Lattice parameter a, elastic constant C44, density and formation energy were calculated for 12 crystals of space group Pm-3m that contain nitrogen with SevenNet-l3i5 in SevenNet and are collected below.

| crystal | a (Å) | C44 (GPa) | density (g/cm³) | formation energy (eV/atom) |
|---|---|---|---|---|
| VFe3N | 3.7036 | 53.46 | 7.599 | -0.183 |
| Zr3NbN4 | 4.5731 | 85.43 | 7.338 | -1.525 |
| Nb4CN3 | 4.4629 | 49.09 | 7.952 | -0.824 |
| Mg4N | 4.3604 | 29.66 | 2.228 | -0.125 |
| Hf3TiN4 | 4.4810 | 98.77 | 11.799 | -1.772 |
| VAl3N | 4.0097 | 39.35 | 3.758 | 0.129 |
| Mn4N | 3.7432 | 54.61 | 7.401 | -0.177 |
| Hf3CrN4 | 4.4696 | 70.05 | 11.967 | -1.436 |
| VMn3N | 3.7047 | 69.56 | 7.504 | -0.240 |
| Co4N | 3.7262 | 45.20 | 8.016 | 0.026 |
| Ti4C3N | 4.3237 | 156.08 | 4.961 | -1.167 |
| Ti3InN4 | 4.3803 | 100.77 | 6.213 | -1.021 |

Where the elastic constant C44 is higher, the formation energy is mostly lower. Counterexample: elastic constant C44 of Mn4N is higher than that of Nb4CN3 (54.61 GPa, 49.09 GPa), yet the formation energy of Mn4N is higher (-0.177 eV/atom, -0.824 eV/atom). Ti4C3N and Zr3NbN4 also go against the trend: Ti4C3N has the higher elastic constant C44 (156.08 GPa vs. 85.43 GPa), but its formation energy is higher (-1.167 eV/atom vs. -1.525 eV/atom). Mean elastic constant C44: 118.54 GPa for the 3 crystals that contain titanium, 55.16 GPa for the others. Ti4C3N has the highest elastic constant C44 in the table, 156.08 GPa. Mg4N has the lowest, 29.66 GPa.